### Films with (110) faces compared by mean nearest-neighbour distance, work function, density of states near the Fermi level and surface energy

Here we have 11 films with (110) faces, and for each one the mean nearest-neighbour distance, work function, density of states near the Fermi level and surface energy were calculated with PBEsol, using VASP.

```
crystal,crystal structure,film,mean nearest-neighbour distance (Å),work function (eV),DOS within 0.2 eV of the Fermi level (states/eV per atom),surface energy (J/m²)
NiSi2(110),fluorite,9.5 Å,2.3015,4.832,0.32,1.4
TaAlRu2(110),P4/mmm,6.5 Å,2.5877,4.764,0.75,2.7
SrCd(110),CsCl type,14.0 Å,3.3720,2.897,0.75,0.6
TiNi2W(110),P4/mmm,3.7 Å,2.3998,4.150,1.16,2.4
Si(110),I4_1/amd,11.8 Å,2.4415,4.734,0.43,1.3
Cs(110),fcc,10.7 Å,5.2758,1.958,1.26,0.1
TiMo(110),CsCl type,6.6 Å,2.6637,4.708,1.31,2.3
Al4Ni3(110),C2/m,10.8 Å,2.3602,4.344,0.53,1.7
RuSi(110),CsCl type,10.3 Å,2.4733,5.017,0.35,1.9
TiFe(110),CsCl type,16.5 Å,2.4754,4.512,0.56,2.8
NbRh(110),P4/mmm,6.0 Å,2.7125,4.522,1.05,2.7
```

Looking across the table, a larger mean nearest-neighbour distance tends to come with a higher density of states near the Fermi level. An exception is TiFe(110): its mean nearest-neighbour distance is larger than that of TiNi2W(110) (2.4754 Å against 2.3998 Å), yet its density of states near the Fermi level is lower (0.56 states/eV per atom against 1.16 states/eV per atom). Likewise, if you compare SrCd(110) with TiMo(110), you find that the mean nearest-neighbour distance of SrCd(110) is larger, at 3.3720 Å versus 2.6637 Å, but the density of states near the Fermi level of SrCd(110) (0.75 states/eV per atom) is lower than that of TiMo(110) (1.31 states/eV per atom). If you split the table, the 3 crystals that contain silicon come to a mean density of states near the Fermi level of 0.37 states/eV per atom, and the rest to 0.92 states/eV per atom. Of all the crystals here, the density of states near the Fermi level is highest for TiMo(110) (1.31 states/eV per atom) and lowest for NiSi2(110) (0.32 states/eV per atom).